### Worked example: effective electron mass and minimum optical phonon frequency of crystals of space group P4mm

Using VASP at the PBE+D3(BJ) level, we computed the effective electron mass and minimum optical phonon frequency of 12 crystals of space group P4mm. The table collects these results.

```
crystal    electron mass (mₑ)  min. optical phonon at Γ (cm⁻¹)
LuScBr2O2               2.071                               36
MgGeO2                  0.758                               90
Li2Be2SeC               0.707                              167
BaZrI2O2                0.684                              -48
LiNbSb2O6               0.611                             -118
LiBiO2                  0.608                              218
KNbSb2O6                0.559                             -135
ZnSn3O4                 0.490                               32
ZnPb3O4                 0.453                               29
SrSnO2                  0.445                              143
MgGeO3                  0.239                              -64
LaBiI2O2                0.232                               39
```

The minimum optical phonon frequency ranges from -135 cm⁻¹ for KNbSb2O6 to 218 cm⁻¹ for LiBiO2. For these crystals, the minimum optical phonon frequency and the effective electron mass appear to vary independently of each other.

Look for negative entries in the phonon table. By convention these are imaginary frequencies, and an imaginary frequency tells us that the structure is not stable as given.